Below are 7 crystals that contain strontium with their volume per atom and transverse speed of sound, calculated with SevenNet-l3i5+D3(BJ) using SevenNet 0.13.0. The mean atomic mass comes straight from the formula, not from the calculations.

```
crystal     structure  volume per atom (Å³)  mean atomic mass (u)  transverse speed of sound (km/s)
SrTe        rock salt                  36.3                   108                               1.8
SrSe        rock salt                  30.1                    83                               2.2
Sr4Sb2O        I4/mmm                  29.8                    87                               2.0
SrS         rock salt                  26.9                    60                               2.8
Ba3SrCl4F4       I4mm                  22.6                    60                               2.0
SrO         rock salt                  17.2                    52                               3.4
SrHf2PbO6       Fm-3m                  14.1                    75                               3.2
```

As a rule, a larger volume per atom comes with a lower transverse speed of sound here, with some exceptions. Compare SrSe and Ba3SrCl4F4. The volume per atom is 30.1 Å³ for SrSe and 22.6 Å³ for Ba3SrCl4F4, so SrSe has the larger volume per atom. Still, its transverse speed of sound of 2.2 km/s is higher than the 2.0 km/s of Ba3SrCl4F4. The highest transverse speed of sound belongs to SrO (3.4 km/s), the lowest transverse speed of sound to SrTe (1.8 km/s).